Here are 12 sheets that contain tellurium with their electron affinity, ionisation energy, minimum direct gap and mean nearest-neighbour distance, all calculated with HSE06+D3 in VASP.

```
crystal                  form  electron affinity (eV)  ionisation energy (eV)  minimum direct gap (eV)  mean nearest-neighbour distance (Å)
SiTe2                2 layers                     3.7                    5.59                     2.12                                2.507
ScSiTe3          single layer                     4.5                    5.83                     1.77                                2.553
InSiTe3              2 layers                     4.3                    5.61                     1.32                                2.561
SiSbTe3          single layer                     3.7                    5.27                     1.87                                2.583
YSiTe3               3 layers                     4.6                    6.15                     1.72                                2.587
SiBiTe3              2 layers                     3.8                    5.47                     1.81                                2.599
InGeTe3          single layer                     4.1                    5.69                     1.66                                2.626
GeSbTe3              2 layers                     4.1                    5.02                     1.19                                2.648
As2Te2S   parallel, Te over S                     3.9                    5.07                     1.31                                2.734
In2TeSe              2 layers                     4.4                    5.95                     1.62                                2.739
Sb2Te2Se             2 layers                     4.4                    5.12                     0.76                                2.903
Bi2Te3               2 layers                     4.4                    5.42                     1.04                                3.083
```

The minimum direct gap and the mean nearest-neighbour distance mostly run against each other. A larger minimum direct gap usually comes with a smaller mean nearest-neighbour distance. Compare SiBiTe3 with InSiTe3. The minimum direct gap is 1.81 eV for SiBiTe3 and 1.32 eV for InSiTe3. The mean nearest-neighbour distance is 2.599 Å and 2.561 Å. So SiBiTe3 has the larger minimum direct gap and yet the larger mean nearest-neighbour distance. One more counterexample involves ScSiTe3 and SiSbTe3. For ScSiTe3 the minimum direct gap is 1.77 eV, and for SiSbTe3 it is 1.87 eV, so SiSbTe3 has the larger minimum direct gap, but the mean nearest-neighbour distance of SiSbTe3 (2.583 Å) is larger than that of ScSiTe3 (2.553 Å). Sb2Te2Se has the smallest minimum direct gap, 0.76 eV, and SiTe2 the largest, 2.12 eV.